## Crystals that contain silicon: elastic constant C12 and formation energy

For 15 crystals that contain silicon, the elastic constant C12 and formation energy given below were calculated with PET-OMat-S+D3(BJ), using UPET.

\begin{tabular}{lrr}
\hline
crystal & C12 (GPa) & formation energy (eV/atom) \\
\hline
Si3N4 (P6\_3/m) & 184 & -1.278 \\
Ti3Si3N8 (R-3m) & 157 & -1.159 \\
HfSiC2 (R3m) & 94 & -0.029 \\
ZnSiN2 (R-3m) & 144 & -0.531 \\
ZnSiN2 (R3m) & 109 & -0.631 \\
HfNiSi (half-Heusler) & 95 & -0.838 \\
HfSiC2 (P3m1) & 102 & -0.138 \\
Si3PbC4 (P3m1) & 82 & 0.334 \\
SiGeSn4C4 (I-4) & 61 & 0.557 \\
SiGeSn2 (R3m) & 31 & 0.095 \\
TiPtSi (half-Heusler) & 136 & -0.940 \\
Zr2Pt2SiGe (R3m) & 121 & -1.008 \\
Si3GeC4 (P3m1) & 105 & -0.137 \\
Si2SeS3 (P-3m1) & 45 & -0.617 \\
Si3N4 (I-43d) & 191 & -1.208 \\
\hline
\end{tabular}

The formation energy tends to fall as the elastic constant C12 rises across the table. Although HfSiC2 (R3m) has a higher elastic constant C12 than Si2SeS3 (94 GPa and 45 GPa), its formation energy of -0.029 eV/atom is higher than the -0.617 eV/atom of Si2SeS3. In addition, ZnSiN2 (R-3m) has a higher elastic constant C12 than HfNiSi (144 GPa and 95 GPa, respectively) but a higher formation energy (-0.531 eV/atom and -0.838 eV/atom, respectively), which constitutes a further exception. The elastic constant C12 of HfSiC2 (R3m) (94 GPa) is close to that of HfNiSi (95 GPa). Their formation energy, however, differs clearly, at -0.029 eV/atom and -0.838 eV/atom.